### Crystals that contain indium: maximum zone-centre phonon frequency without LO shift and minimum direct gap

Values: maximum zone-centre phonon frequency without LO shift and minimum direct gap of 13 crystals that contain indium, obtained from PBE calculations run in Quantum ESPRESSO.

```
crystal	structure	max. phonon at Γ, no LO shift (cm⁻¹)	minimum direct gap (eV)
KInF4	I-4m2	492.2	4.0
Cs2LiInCl6	Fm-3m	259.7	2.7
AlInO3	Cc	777.8	2.3
Al2InN3	Cmc2_1	695.1	2.1
ScInN2	P-4m2	572.5	1.8
In2TeS	Pmn2_1	293.0	1.2
In3I2Br	P-6m2	98.6	1.1
AlIn2P3	P3m1	417.0	1.0
InAlN2	Pmn2_1	702.4	1.0
AlIn4P5	I-4	395.3	0.9
YInN2	P3m1	515.4	0.8
ScInN2	P4/nmm	572.6	0.6
GaInS3	R32	333.7	0.4
```

Here maximum zone-centre phonon frequency without LO shift and minimum direct gap vary without a clear connection. Of all entries, KInF4 has the largest minimum direct gap, at 4.0 eV, while GaInS3 has the smallest, at 0.4 eV.